Crystals of three elements compared by densities of states near the Fermi level

For 10 crystals of three elements, the densities of states near the Fermi level were computed at the optB86b-vdW level with VASP 6.6.1. The table gives the results. All crystals entered the calculations in structures previously relaxed with r2SCAN. Unlike the other columns, the mean atomic mass comes from the formula and not from the calculations.

| crystal | structure | DOS within 0.2 eV of the Fermi level (states/eV per atom) | mean atomic mass (u) |
|---|---|---|---|
| AgAu2Pt3 | C2 | 0.72 | 181.17 |
| InAgAu2 | Amm2 | 0.32 | 154.16 |
| AgAu2Ge | Amm2 | 0.35 | 143.61 |
| TlHgBr3 | cubic perovskite | 0.17 | 128.94 |
| Ge2Pb5C3 | P3m1 | 0.21 | 121.73 |
| In3As2N | P3m1 | 0.13 | 84.72 |
| WSiN2 | P3m1 | 0.09 | 59.98 |
| Ti3Mo3Si4 | Amm2 | 0.74 | 54.38 |
| BaCu3O4 | Cmmm | 0.32 | 49.00 |
| Ti3MoN2 | Imm2 | 0.73 | 44.59 |

The density of states near the Fermi level spans from 0.09 states/eV per atom for WSiN2 to 0.74 states/eV per atom for Ti3Mo3Si4. Knowing the density of states near the Fermi level of a crystal here says little about its mean atomic mass. AgAu2Pt3 and Ti3MoN2 have nearly the same density of states near the Fermi level, 0.72 states/eV per atom and 0.73 states/eV per atom, but clearly different mean atomic masses, 181.17 u and 44.59 u.